Lattice parameter a and minimum direct gap across a set of crystals of space group Fm-3m that contain bromine

For 7 crystals of space group Fm-3m that contain bromine, we calculated the lattice parameter a and minimum direct gap with revTPSS, running VASP. Here is what came out. Unlike the other columns, the mean atomic mass comes straight from the formula rather than from the calculations.

| crystal | a (Å) | minimum direct gap (eV) | mean atomic mass (u) |
|---|---|---|---|
| K3SbBr6 | 11.8283 | 3.015 | 71.8 |
| Rb3SbBr6 | 12.0998 | 3.013 | 85.8 |
| Cs2AgAsBr6 | 10.9621 | 1.942 | 92.8 |
| Cs2InAgBr6 | 11.0692 | 0.343 | 96.8 |
| Cs3SbBr6 | 12.4278 | 3.027 | 100.0 |
| Cs2AgBiBr6 | 11.3600 | 2.425 | 106.2 |
| Tl3SbBr6 | 11.7249 | 1.012 | 121.4 |

On the whole, the minimum direct gap follows the lattice parameter a upward, although some crystals may not fit the trend. A case that breaks the pattern is Rb3SbBr6 next to K3SbBr6. Its lattice parameter a is larger, 12.0998 Å compared with 11.8283 Å, and still its minimum direct gap is smaller, 3.013 eV compared with 3.015 eV.